Crystals of space group P6_3/mmc that contain carbon: density and lattice parameter c

The following table contains calculated density and lattice parameter c for 6 crystals of space group P6_3/mmc that contain carbon. The calculations used PW91 as implemented in SIESTA 5.4.2.

| crystal | density (g/cm³) | c (Å) |
|---|---|---|
| Nb2SnC | 8.120 | 13.94 |
| Hf2SnC | 11.487 | 14.53 |
| Zr2AlC | 5.250 | 14.62 |
| Zr2SnC | 7.110 | 14.76 |
| Zr2InC | 6.911 | 15.12 |
| Zr2TlC | 8.808 | 15.14 |

For these crystals, the lattice parameter c and the density appear unrelated. The density is highest for Hf2SnC, at 11.487 g/cm³, and lowest for Zr2AlC, at 5.250 g/cm³.